The table below lists the density, basal-plane product of resistivity and mean free path and volume per atom of 19 crystals that contain copper, all calculated with PBE in VASP.

```
crystal              density (g/cm³)  basal-plane product of resistivity and mean free path (×10⁻¹⁶ Ω m²)  volume per atom (Å³)
Al3Cu (P4/mmm)                  3.98                                                                 6.69                15.079
Al4CuRu (I422)                  4.88                                                                 8.12                15.472
ScCu (CsCl type)                5.19                                                                 9.81                17.355
TiAlCoCu (P4mm)                 6.24                                                                 9.88                13.136
Al2Cu2Ag (R3m)                  6.53                                                                 9.32                14.704
TlCu2S2 (I4/mmm)                6.64                                                                16.59                19.794
NbAlNiCu (P4mm)                 7.35                                                                 5.90                13.668
In3Cu (P4/mmm)                  7.53                                                                 8.30                22.508
TiCoNiCu (P4mm)                 7.77                                                                16.77                12.232
AlCuMo2 (P4/mmm)                8.00                                                                 8.38                14.653
Al2Cu2Pt (R3m)                  8.81                                                                 8.27                14.187
Co2CuAg (P3m1)                  9.22                                                                 7.76                13.026
CuPd (P4/nmm)                  10.32                                                                 7.57                13.681
Al2CuPtRu2 (P4/mmm)            10.39                                                                 7.01                13.717
TiCoCuPt (P4mm)                11.27                                                                18.06                13.460
TaCo2Cu (P4/mmm)               11.84                                                                13.55                12.707
CuAuPd3Sn (P3m1)               11.94                                                                 9.96                16.189
CoCuPt (I4mm)                  13.48                                                                 6.78                13.040
CuPt (R-3m)                    15.33                                                                 6.92                14.008
```

The basal-plane product of resistivity and mean free path ranges from 5.90 ×10⁻¹⁶ Ω m² for NbAlNiCu to 18.06 ×10⁻¹⁶ Ω m² for TiCoCuPt. The basal-plane product of resistivity and mean free path does not follow the density in any recognisable way in this set. If we take only the 3 crystals that contain titanium, we find a mean basal-plane product of resistivity and mean free path of 14.90 ×10⁻¹⁶ Ω m², compared with 8.81 ×10⁻¹⁶ Ω m² for all others.